### Table of c-axis phonon-limited resistivity at 300 K and lattice parameter a for crystals of space group I4/mcm

The table below gives the c-axis phonon-limited resistivity at 300 K and lattice parameter a for 11 crystals of space group I4/mcm, all of them calculated with r2SCAN in the unnamed code.

| crystal | c-axis phonon-limited resistivity at 300 K (μΩ cm) | a (Å) |
|---|---|---|
| Al5Ni | 9.6 | 6.17 |
| Al5Pd | 9.7 | 6.36 |
| Al5Cu | 9.9 | 6.20 |
| Zr2Si | 12.0 | 6.63 |
| Ta2Si | 27.0 | 6.17 |
| Pd3Ge | 46.9 | 5.44 |
| Al5Rh | 48.5 | 6.39 |
| Al5Ru | 50.6 | 6.39 |
| VSb2 | 51.8 | 6.57 |
| Ir3Ge | 72.5 | 5.28 |
| Zr2Ni | 110.1 | 6.47 |

Across this set, the c-axis phonon-limited resistivity at 300 K does not follow the lattice parameter a in any clear way.